Crystals of space group R-3m compared by volume per atom and density

Using MACE at the MACE-MPA-0 level, we have calculated the volume per atom and density of 12 crystals of space group R-3m, and the table below sets them side by side. Unlike the other columns, the mean atomic mass is not calculated but simply read off from the formula.

| crystal | volume per atom (Å³) | mean atomic mass (u) | density (g/cm³) |
|---|---|---|---|
| NiCu5O8 | 10.2 | 36.03 | 5.8 |
| RbLuSe2 | 30.0 | 104.59 | 5.8 |
| KInS2 | 24.6 | 54.51 | 3.7 |
| InNi | 16.7 | 86.76 | 8.7 |
| ZnCu | 13.1 | 64.46 | 8.2 |
| FeCo | 11.6 | 57.39 | 8.2 |
| Fe4Co | 11.8 | 56.46 | 8.0 |
| GaCuSe2 | 23.4 | 72.80 | 5.2 |
| Cs4NbBiBr12 | 41.8 | 99.58 | 4.0 |
| Ni2Cu3 | 11.5 | 61.60 | 8.9 |
| Al3InN4 | 9.6 | 31.47 | 5.5 |
| Hf2Mo3N5 | 11.0 | 71.49 | 10.8 |

The volume per atom is largest for Cs4NbBiBr12, where it reaches 41.8 Å³, and smallest for Al3InN4, where it comes to 9.6 Å³. On the whole, crystals with a larger volume per atom also tend to have a higher mean atomic mass, although the trend is not without exceptions. Looking closely, KInS2 and Hf2Mo3N5 do not fit the pattern. The volume per atom is 24.6 Å³ for KInS2 and 11.0 Å³ for Hf2Mo3N5, while the mean atomic mass is 54.51 u for KInS2 and 71.49 u for Hf2Mo3N5, so the mean atomic mass of KInS2 is lower.